## Mean nearest-neighbour distance and minimum direct gap of sheets that contain molybdenum, calculated values

The following table reports calculated mean nearest-neighbour distance and minimum direct gap for 10 sheets that contain molybdenum. The calculations were made with vdW-DF-C09, and SIESTA was used throughout.

```json
[
  {"crystal": "MoTe2", "form": "single layer", "mean nearest-neighbour distance (Å)": 2.7401, "minimum direct gap (eV)": 1.12},
  {"crystal": "Mo2Te3Se", "form": "single layer", "mean nearest-neighbour distance (Å)": 2.6465, "minimum direct gap (eV)": 1.18},
  {"crystal": "WMoSe4", "form": "single layer", "mean nearest-neighbour distance (Å)": 2.5496, "minimum direct gap (eV)": 1.57},
  {"crystal": "MoSe2", "form": "3 layers", "mean nearest-neighbour distance (Å)": 2.5471, "minimum direct gap (eV)": 1.47},
  {"crystal": "WMoTe2S2", "form": "single layer", "mean nearest-neighbour distance (Å)": 2.5267, "minimum direct gap (eV)": 1.50},
  {"crystal": "MoSeS", "form": "parallel, S over Mo", "mean nearest-neighbour distance (Å)": 2.4579, "minimum direct gap (eV)": 1.21},
  {"crystal": "MoSnO5", "form": "single layer", "mean nearest-neighbour distance (Å)": 1.8841, "minimum direct gap (eV)": 2.70},
  {"crystal": "ZnMoO4", "form": "2 layers", "mean nearest-neighbour distance (Å)": 1.8474, "minimum direct gap (eV)": 2.66},
  {"crystal": "WMoO6", "form": "2 layers", "mean nearest-neighbour distance (Å)": 1.7903, "minimum direct gap (eV)": 1.52},
  {"crystal": "MoO3", "form": "2 layers", "mean nearest-neighbour distance (Å)": 1.7788, "minimum direct gap (eV)": 2.36}
]
```

Of the crystals in the table, MoTe2 has the largest mean nearest-neighbour distance, at 2.7401 Å, and MoO3 the smallest, at 1.7788 Å. In general, a larger mean nearest-neighbour distance is accompanied by a smaller minimum direct gap, though the relation is not strict. An exception is found in WMoSe4 and MoSeS. The mean nearest-neighbour distance of WMoSe4 is larger (2.5496 Å against 2.4579 Å), but its minimum direct gap, at 1.57 eV, is larger than that of MoSeS, at 1.21 eV. A similar mean nearest-neighbour distance, 1.7903 Å for WMoO6 and 1.7788 Å for MoO3, is accompanied here by a distinct difference in minimum direct gap, 1.52 eV as compared with 2.36 eV.